## Computed band gaps for a set of crystals of space group R3m

For 13 crystals of space group R3m, the table reports band gaps as obtained from calculations with HSEsol. These calculations were carried out in the unnamed code. All calculations start from structures that had been relaxed with PBE+D3(BJ). The mean atomic mass is not a calculated result. It follows directly from the chemical formula.

```
crystal    band gap (eV)  mean atomic mass (u)
WSeS               1.278                 98.29
Mg2HgGeO4          0.000                 48.23
InTe               0.751                121.21
Zn2SbBr            0.000                 83.11
BiSbTe2Se          0.229                132.98
Zn2AsBr            0.260                 71.40
SnTeS              0.000                 92.79
ScCuSbCl           0.000                 66.43
InS                1.357                 73.44
Zn2BiBr            0.000                104.91
Zn2PBr             0.701                 60.41
InSe               0.895                 96.90
WS2                1.393                 82.65
```

No systematic trend links the band gap to the mean atomic mass in this set. The 4 crystals that contain sulfur have a mean band gap of 1.007 eV. The remaining crystals average 0.315 eV.